The table below lists interlayer binding energy, ionisation energy and electron affinity for 9 sheets that contain sulfur. These are calculated values, obtained with PBE+D3(BJ) using GPAW.

| crystal | form | binding energy of the two layers (J/m²) | ionisation energy (eV) | electron affinity (eV) |
|---|---|---|---|---|
| SnS2 | turned 180°, S over S | 0.184 | 6.741 | 5.27 |
| GaS | parallel, S over S | 0.187 | 6.097 | 3.86 |
| In2S3 | parallel, S over S | 0.207 | 6.822 | 5.79 |
| HfSeS | parallel, S over Se | 0.267 | 5.717 | 5.10 |
| ZrS2 | parallel, S over S | 0.268 | 6.387 | 5.40 |
| InS | parallel, S over In | 0.289 | 6.100 | 4.68 |
| MoS2 | parallel, S over S | 0.332 | 5.704 | 4.16 |
| Bi2Te2S | parallel, Te over S | 0.415 | 5.080 | 4.52 |
| WS2 | turned 180°, S over a hollow | 0.488 | 5.288 | 3.86 |

The highest interlayer binding energy in the table belongs to WS2 (0.488 J/m²), and the lowest to SnS2 (0.184 J/m²). In most cases, a crystal whose interlayer binding energy is higher has an ionisation energy that is lower. An example that does not fit is ZrS2 against GaS: 0.268 J/m² against 0.187 J/m² in interlayer binding energy, but 6.387 eV against 6.097 eV in ionisation energy, so the ionisation energy of ZrS2 is higher.